The minimum optical phonon frequency, formation energy, maximum zone-centre phonon frequency without LO shift and density of crystals that contain selenium

The 16 crystals that contain selenium in the table below were calculated with SevenNet-0+D3(BJ) in SevenNet 0.13.0, and for each we give the minimum optical phonon frequency, formation energy, maximum zone-centre phonon frequency without LO shift and density.

```
crystal      structure  min. optical phonon at Γ (cm⁻¹)  formation energy (eV/atom)  max. phonon at Γ, no LO shift (cm⁻¹)  density (g/cm³)
Bi2TeSe           P3m1                               18                       -0.29                                153.21            8.247
GaBi5Te5Se4       P3m1                              -27                       -0.31                                167.13            7.611
BiSbTeSe2         C2/m                               30                       -0.29                                173.57            7.073
Na2CeYSe4         C2/m                               62                       -1.70                                183.93            4.798
In4Te2SeS         P3m1                              -40                       -0.38                                225.20            5.423
GaInTeSe           R3m                               25                       -0.36                                235.93            5.538
WTeSe              R3m                               88                       -0.38                                246.04            9.611
GaIn3Se4            Pm                               32                       -0.51                                250.76            5.341
PrBiSe2Cl2        P4mm                              -57                       -1.48                                252.85            6.410
Ga2In2Se3S        P3m1                               17                       -0.54                                264.82            5.016
Ga2TeSe            R3m                               37                       -0.42                                270.73            5.299
Ga2TeSe          P-6m2                               17                       -0.43                                280.04            5.293
Ga4TeSe3          P3m1                               19                       -0.50                                281.88            5.157
GaSe             P-6m2                               18                       -0.58                                285.10            4.979
Ga2SeS             R3m                               45                       -0.64                                305.57            4.536
Th2SeN2         I4/mmm                               55                       -2.00                                559.42            9.342
```

The maximum zone-centre phonon frequency without LO shift and the formation energy largely run against each other here: a higher maximum zone-centre phonon frequency without LO shift usually comes with a lower formation energy. One exception is given by Ga2TeSe (R3m) and Na2CeYSe4: the maximum zone-centre phonon frequency without LO shift is higher for Ga2TeSe (R3m) (270.73 cm⁻¹) than for Na2CeYSe4 (183.93 cm⁻¹), while the formation energy is higher for Ga2TeSe (R3m) (-0.42 eV/atom) than for Na2CeYSe4 (-1.70 eV/atom). The 9 crystals that contain tellurium have a mean formation energy of -0.37 eV/atom, compared with -1.06 eV/atom for the rest. Although their maximum zone-centre phonon frequency without LO shift is nearly identical, 250.76 cm⁻¹ for GaIn3Se4 and 252.85 cm⁻¹ for PrBiSe2Cl2, the two differ clearly in formation energy, with -0.51 eV/atom and -1.48 eV/atom. The phonon frequencies in the table follow the usual convention, with imaginary frequencies given a negative sign. A structure with such a frequency is not stable in this form. The calculations do not establish that every crystal in this set can be made. Some exist only on paper.